Calculations with RPBE in SIESTA 5.4.2 provided the maximum atomic spin moment and maximum gap near the Fermi level of the 12 point defects in crystals that contain silicon in the table. Structural relaxation was carried out beforehand with PBEsol.

| crystal | crystal structure | defect | max. spin moment of an atom (μB) | max. gap near the Fermi level (eV) |
|---|---|---|---|---|
| Si3N4 | I-43d | Si vacancy, cell of 27 atoms | 0.55 | 3.3 |
| La2SiO5 | P2_1/c | In-doped, cell of 32 atoms | 0.34 | 3.9 |
| MgSiN2 | R3m | 7.14% C | 0.48 | 0.6 |
| Si3Ge3N8 | C2 | Sb-doped, cell of 28 atoms | 0.22 | 1.3 |
| ZrHfSi2O8 | I-4m2 | Bi-doped, cell of 36 atoms | 0.29 | 2.7 |
| SiO2 | P3_221 | Cu interstitial, cell of 28 atoms | 0.29 | 1.8 |
| TiSi2O6 | C222 | Ta-doped, cell of 36 atoms | 0.82 | 3.3 |
| Si4GeSnN8 | P1 | Al-doped, cell of 28 atoms | 0.15 | 2.7 |
| Ca3SiO5 | R3m | N-doped, cell of 27 atoms | 0.63 | 3.8 |
| TiSiGeSnO8 | Imm2 | N-doped, cell of 36 atoms | 0.84 | 1.2 |
| Si2GeN4 | I-42d | Ga-doped, cell of 28 atoms | 0.11 | 3.2 |
| HfSiO4 | Cmmm | Si vacancy, cell of 23 atoms | 0.55 | 2.6 |

The data give no indication of a systematic dependence of the maximum atomic spin moment on the maximum gap near the Fermi level. Averaged over the 7 crystals that contain oxygen, the maximum atomic spin moment is 0.54 μB, while the other crystals give a mean of 0.30 μB. With 0.84 μB, the maximum atomic spin moment of N-doped TiSiGeSnO8 is the largest in the set. With 0.11 μB, that of Ga-doped Si2GeN4 is the smallest.